**Crystals of two elements: volume per atom and density**

Calculations with PBE, run in VASP, supply the volume per atom and density of the 10 crystals of two elements in the table. The formula alone determines the mean atomic mass, so this column is not a calculated result.

```
crystal  structure  mean atomic mass (u)  volume per atom (Å³)  density (g/cm³)
MoH8        P6/mmm                  11.6                   6.0              3.2
CrO2      fluorite                  28.0                   8.7              5.3
ScAl4     P6_3/mmc                  30.6                  18.2              2.8
RbSi8         Cmmm                  34.5                  21.0              2.7
Sb3S5         P4mm                  65.7                  31.6              3.4
SiSn2        P-6m2                  88.5                  23.7              6.2
Ge2Sb       P4/mmm                  89.0                  25.1              5.9
Hf5C3        F-43m                 116.1                  25.3              7.6
AgAu     rock salt                 152.4                  20.8             12.2
RuW3        I4/mmm                 163.1                  15.8             17.2
```

RbSi8 has the lowest density of the set and RuW3 the highest, with 2.7 g/cm³ and 17.2 g/cm³. The mean atomic mass and the density mostly rise together in this table. Compare RbSi8 with MoH8: the mean atomic mass of RbSi8, 34.5 u, exceeds that of MoH8, 11.6 u, yet the density of RbSi8, 2.7 g/cm³, is lower than the 3.2 g/cm³ of MoH8. The volume per atom explains why RbSi8 is less dense than MoH8 although its atoms are heavier: 21.0 Å³ for RbSi8, against 6.0 Å³ for MoH8.